# Computed density, volume per atom and minimum direct gap of crystals that contain silicon

The values below were calculated, not measured. They cover density, volume per atom and minimum direct gap for 8 crystals that contain silicon and were obtained with PBE+SOC in the unnamed plane-wave code. The mean atomic mass was derived from the formula alone.

```
crystal,density (g/cm³),volume per atom (Å³),mean atomic mass (u),minimum direct gap (eV)
TiPtSi (half-Heusler),8.8,17.1,90.3,1.6
TiPdSi (half-Heusler),6.0,16.9,60.8,1.5
HfSiC2 (P6_3mc),7.2,13.3,57.6,1.0
TiNiSi (half-Heusler),5.2,14.5,44.9,1.3
HfSi2O6 (C2),3.8,16.2,36.7,5.3
ZrSiC2 (P6_3mc),4.4,13.5,35.8,0.7
TiSiC2 (P6_3mc),3.5,11.8,25.0,1.0
Si2GeO6 (C2),3.0,13.6,25.0,4.7
```

In most pairs of crystals, the one with the higher mean atomic mass also had the larger volume per atom. The comparison of HfSiC2 with HfSi2O6 ran the other way. With 57.6 u against 36.7 u, HfSiC2 had the higher mean atomic mass, yet its volume per atom of 13.3 Å³ was smaller than the 16.2 Å³ of HfSi2O6. The volume per atom ranged from 11.8 Å³ for TiSiC2 to 17.1 Å³ for TiPtSi. Of the crystals listed, 3 contain carbon. Their mean volume per atom was 12.9 Å³, that of the others 15.7 Å³. The series TiSiC2 11.8 Å³, ZrSiC2 13.5 Å³, HfSiC2 13.3 Å³ replaced one element by the next in its group, and the volume per atom changed direction along the way.